Crystals of space group Pca2_1: calculated lattice parameter c and mean nearest-neighbour distance

We calculated the lattice parameter c and mean nearest-neighbour distance of 15 crystals of space group Pca2_1 with PBEsol in VASP. The results are collected in the table below.

```
crystal	c (Å)	mean nearest-neighbour distance (Å)
AlBN2	4.4127	1.66
BeSiN2	4.6835	1.71
ZrHfO4	5.0478	2.06
GaAlN2	5.0935	1.90
WMoC	5.1815	2.09
ZnSnO3	5.2620	2.02
LiSnNO	5.3400	1.98
SnPbO3	5.3559	2.09
CdSnO3	5.4999	2.10
IrSbS	6.0324	2.44
PdPtSe4	6.1389	2.54
IrSbSe	6.1853	2.55
IrSbTe	6.3995	2.65
MgZnSe2	6.6466	2.47
CdHgS2	6.7630	2.53
```

Of all crystals in the table, IrSbTe has the largest mean nearest-neighbour distance and AlBN2 the smallest. The table shows a tendency for the mean nearest-neighbour distance to increase with the lattice parameter c. Some crystals do not fit this tendency.

Compare LiSnNO and ZrHfO4. LiSnNO has the larger lattice parameter c, 5.3400 Å against 5.0478 Å. Its mean nearest-neighbour distance, however, is smaller: 1.98 Å against 2.06 Å. The series IrSbS 2.44 Å, IrSbSe 2.55 Å, IrSbTe 2.65 Å differs in one element only, which moves down a group of the periodic table. Along the series the mean nearest-neighbour distance increases at every step.